I ran PBE calculations in Quantum ESPRESSO 7.5 for 9 crystals that contain potassium and collected their birefringence and minimum direct gap in the table below.

```
crystal           structure  birefringence, extraordinary less ordinary index  minimum direct gap (eV)
K2CaC2O6               R-3m                                           -0.1757                     4.39
KBrO3                   R3m                                           -0.1426                     3.84
KNaLi2Se2              P4mm                                           -0.0314                     2.15
K2BrCl               P4/mmm                                           -0.0032                     4.62
CsK3Cl4               Pm-3m                                            0.0000                     4.61
KAgSiF6               F-43m                                            0.0000                     3.29
KTaO3      cubic perovskite                                            0.0000                     2.80
K4NaCl5                I4/m                                            0.0003                     4.98
KO                    P-62m                                            0.0682                     2.16
```

There is no consistent pattern linking birefringence to minimum direct gap among these entries. The 3 crystals that contain chlorine have a mean minimum direct gap of 4.74 eV. For the others the mean is 3.10 eV.

These calculations do not show whether all of these crystals can be made. Some of them exist only on paper.